The table below gives the mean nearest-neighbour distance and surface energy for 6 films that contain copper. All numbers come from EAM calculations run in LAMMPS 22 Jul 2025.

| crystal | crystal structure | film | mean nearest-neighbour distance (Å) | surface energy (J/m²) |
|---|---|---|---|---|
| FeCu4(10-11) | R-3m | 4.4 Å | 2.4246 | 1.7 |
| Co2Ni2Cu(001) | Immm | 12.4 Å | 2.4818 | 2.3 |
| CoCu2(001) | I4/mmm | 5.5 Å | 2.5194 | 1.5 |
| TiNiCu(110) | I4mm | 4.4 Å | 2.5198 | 1.6 |
| CuAu(010) | C2/m | 13.7 Å | 2.6519 | 1.5 |
| Al5Cu(001) | P2/m | 6.7 Å | 2.6639 | 0.9 |

Most crystals with a higher surface energy show a smaller mean nearest-neighbour distance. This does not have to hold for every pair. The trend does not hold for Co2Ni2Cu(001) and FeCu4(10-11). Co2Ni2Cu(001) has a surface energy of 2.3 J/m², while FeCu4(10-11) has 1.7 J/m². However, Co2Ni2Cu(001) has a mean nearest-neighbour distance of 2.4818 Å, which is larger than the 2.4246 Å of FeCu4(10-11). The table spans values of the mean nearest-neighbour distance from 2.4246 Å to 2.6639 Å. The top value is found for Al5Cu(001). The bottom value is found for FeCu4(10-11).